### Films that contain lead, with mean nearest-neighbour distance, band gap and ionisation energy

Listed: mean nearest-neighbour distance, band gap and ionisation energy of 15 films that contain lead, computed with PBE in GPAW 26.7.0.

```
crystal          crystal structure                     film  mean nearest-neighbour distance (Å)  band gap (eV)  ionisation energy (eV)
Na6PbO5(100)                  I4mm                   11.7 Å                               2.2229           0.19                   3.639
Ge2PbTe3(11-20)                  –  13 Å, Pb at the surface                               2.9068           0.47                   4.124
Ge2SnPb(11-20)                 R3m                    4.5 Å                               2.6956           0.27                   4.397
Pb3TeSeS(010)                 Imm2                    6.3 Å                               2.8432           1.26                   4.478
PbSe(110)                rock salt                   15.4 Å                               2.9868           0.23                   4.488
Pb5Se2S3(010)                 Immm                    9.2 Å                               2.9418           0.87                   4.496
GePb3C2(11-20)                P3m1                    4.0 Å                               2.3120           0.51                   4.638
MgSnPb4S6(110)                P2/m                   10.8 Å                               2.6919           0.67                   4.639
Pb3SeS2(11-20)               P-3m1                    8.6 Å                               2.7728           1.31                   4.680
Pb5Se4S(100)                  Immm                    8.7 Å                               2.8505           1.11                   4.766
PbS(110)                 rock salt                    4.3 Å                               2.7268           1.76                   4.830
Si2Pb(11-20)                  P3m1                    4.2 Å                               2.4945           0.58                   4.887
PbClF(11-20)              P6_3/mmc                    6.4 Å                               2.5040           3.35                   6.215
CsPbBr3(010)                  Pnma                    4.7 Å                               2.9637           3.73                   6.342
PbF2(111)                 fluorite                    6.9 Å                               2.4381           4.47                   6.576
```

Of all entries, PbF2(111) has the highest ionisation energy (6.576 eV) and Na6PbO5(100) the lowest (3.639 eV). Where the band gap is larger, the ionisation energy is usually higher as well. Against this trend, the ionisation energy of Pb3TeSeS(010) (4.478 eV) is lower than that of Si2Pb(11-20) (4.887 eV), even though the band gap of Pb3TeSeS(010) (1.26 eV) is larger than that of Si2Pb(11-20) (0.58 eV).